Calculated ionisation energy and band gap of films with (110) faces

The table below gives the ionisation energy and band gap of 14 films with (110) faces, which I calculated with PBE+D3(BJ) in Quantum ESPRESSO. The geometries come from a prior relaxation with PBEsol.

\begin{tabular}{lrrrr}
\hline
crystal & crystal structure & film & ionisation energy (eV) & band gap (eV) \\
\hline
AlCuSe2(110) & I-42d & 7.9 Å & 5.31 & 1.352 \\
RbCl(110) & CsCl type & 16.5 Å & 5.47 & 4.354 \\
AgCl(110) & – & 10 Å, Ag at the surface & 5.44 & 0.916 \\
RbH(110) & rock salt & 12.6 Å & 3.16 & 2.293 \\
InAs(110) & – & 9 Å, As at the surface & 4.88 & 0.861 \\
BaS(110) & rock salt & 20.2 Å & 3.82 & 1.676 \\
CdSe(110) & zinc blende & 8.6 Å & 5.66 & 1.398 \\
BAs(110) & zinc blende & 16.9 Å & 5.07 & 0.298 \\
In2SbAs(110) & – & 9 Å, Sb at the surface & 4.42 & 0.635 \\
ZnSe2(110) & Pa-3 & 8.8 Å & 5.15 & 0.920 \\
CsI(110) & rock salt & 8.1 Å & 4.98 & 3.300 \\
InSb(110) & zinc blende & 13.9 Å & 4.48 & 0.557 \\
SrCaSbI(110) & P4/mmm & 6.6 Å & 3.88 & 0.844 \\
GaN(110) & zinc blende & 11.1 Å & 5.75 & 1.601 \\
\hline
\end{tabular}

The band gap is largest for RbCl(110) and smallest for BAs(110). There is no evident tendency linking ionisation energy and band gap among these entries. With ionisation energy values of 5.07 eV and 4.98 eV, BAs(110) and CsI(110) are almost equal in this respect, yet their band gap differs clearly: 0.298 eV against 3.300 eV.